Below you'll find formation energy and lattice parameter a of 7 crystals of space group P-6 that contain silicon, as calculated with r2SCAN in VASP. Mean atomic mass in the table comes from the formula, not from the calculations.

\begin{tabular}{lrrr}
\hline
crystal & formation energy (eV/atom) & mean atomic mass (u) & a (Å) \\
\hline
Zr3Si3N8 & -1.316 & 33.57 & 8.36 \\
ZrPd4Si & -0.632 & 90.83 & 7.27 \\
ZrPd12Si3Ge2 & -0.626 & 88.77 & 6.85 \\
GaPt6SiGe & -0.519 & 148.99 & 6.59 \\
Si3Sn3N8 & -0.471 & 39.46 & 8.22 \\
Pt6Si2Pb & -0.429 & 159.32 & 6.80 \\
Pt6SiSn2 & -0.421 & 159.55 & 6.92 \\
\hline
\end{tabular}

For GaPt6SiGe the lattice parameter a is 6.59 Å, the smallest in the set, whereas Zr3Si3N8 reaches 8.36 Å, the largest. In general, a larger lattice parameter a goes with a lower mean atomic mass in this table.

Against the tendency, Pt6SiSn2 and GaPt6SiGe stand the other way round in mean atomic mass: Pt6SiSn2 has the larger lattice parameter a (6.92 Å vs. 6.59 Å), but a mean atomic mass of 159.55 u, which is higher than 148.99 u. ZrPd12Si3Ge2 and Pt6SiSn2 have nearly the same lattice parameter a (6.85 Å and 6.92 Å), yet their mean atomic mass differs clearly, 88.77 u against 159.55 u. Mean lattice parameter a: 6.77 Å for the 3 crystals that contain platinum, 7.67 Å for all the others.